This table covers 11 crystals of space group C222 that contain oxygen. It shows volume per atom, minimum optical phonon frequency and maximum zone-centre phonon frequency without LO shift. Each value is a SevenNet-0 result from SevenNet.

| crystal | volume per atom (Å³) | min. optical phonon at Γ (cm⁻¹) | max. phonon at Γ, no LO shift (cm⁻¹) |
|---|---|---|---|
| Ti3NbO8 | 12.215 | 92.2 | 664 |
| ZrGe2O6 | 19.878 | -89.4 | 966 |
| Ge2SnO6 | 18.654 | -116.4 | 964 |
| Zr2GeO6 | 23.146 | 40.0 | 943 |
| Ti2CO6 | 15.416 | 21.9 | 1167 |
| MgZn3Cd2O6 | 13.819 | 81.2 | 509 |
| Ti3WO8 | 12.253 | 67.0 | 672 |
| Ti2GeO6 | 19.241 | -38.2 | 971 |
| Si2CO6 | 11.858 | -133.5 | 1222 |
| Hf2GeO6 | 22.259 | -64.2 | 964 |
| Ti3VO8 | 11.680 | -142.5 | 753 |

Of all the crystals here, Zr2GeO6 has the largest volume per atom. Its value is 23.146 Å³. The smallest volume per atom is that of Ti3VO8, 11.680 Å³. Knowing the maximum zone-centre phonon frequency without LO shift of a crystal here does not help predict its volume per atom. The 5 crystals that contain germanium have a mean volume per atom of 20.636 Å³. The others average 12.873 Å³. In phonon tables, imaginary frequencies are usually listed as negative numbers. That convention is used here too. Any such value means this form of the structure is not stable.